In this table you will find 9 crystals of space group Pmmm. I computed their density, mean nearest-neighbour distance and transverse speed of sound with PET-OMat-S, running UPET.

```
crystal,density (g/cm³),mean nearest-neighbour distance (Å),transverse speed of sound (km/s)
YSc2AlN4,4.7,2.1900,5.2
Cr3NiC4,6.5,2.0259,4.3
ErTiC4,7.7,1.8545,3.8
ErZrC4,8.1,1.9045,2.5
ErHfC4,10.6,1.8986,2.6
Fe2CoAu,11.5,2.4827,2.1
MnFePdPt,11.9,2.6897,2.3
FeNiPdPt,12.7,2.6539,2.6
PdPt3,18.5,2.7972,1.5
```

Where the density is higher, the transverse speed of sound is mostly lower. Not every pair fits. For FeNiPdPt and Fe2CoAu the density is 12.7 g/cm³ and 11.5 g/cm³, the transverse speed of sound 2.6 km/s and 2.1 km/s, so FeNiPdPt has the higher transverse speed of sound in spite of its higher density.